**Calculated formation energy, lattice parameter a and band gap for crystals of space group Imma that contain oxygen**

The table below holds formation energy, lattice parameter a and band gap for 13 crystals of space group Imma that contain oxygen. All values were calculated with r2SCAN using VASP 6.6.1.

| crystal | formation energy (eV/atom) | a (Å) | band gap (eV) |
|---|---|---|---|
| LaYZr2O7 | −3.8517 | 7.53 | 3.93 |
| MgZnO2 | −2.3015 | 6.00 | 2.53 |
| Zn3SiO | −0.2615 | 5.28 | 0.00 |
| MgZnSnO4 | −2.1239 | 6.05 | 2.15 |
| LiPTeO6 | −1.6306 | 6.35 | 2.58 |
| SrPbO3 | −1.9499 | 5.93 | 0.64 |
| ZnCdSiO4 | −2.0341 | 5.92 | 2.26 |
| CrWO6 | −1.7639 | 7.16 | 0.00 |
| BaZrTi2O7 | −3.3554 | 6.94 | 2.88 |
| MgAlInO4 | −2.6689 | 5.92 | 3.38 |
| AlInO3 | −2.5341 | 5.25 | 2.47 |
| LaZrNO2 | −3.0637 | 5.79 | 2.29 |
| CaTiO3 | −3.4772 | 5.43 | 2.64 |

Lattice parameter a and band gap show no consistent trend here. Averaged over the 3 crystals that contain zirconium, the lattice parameter a is 6.75 Å. Over the rest it is 5.93 Å.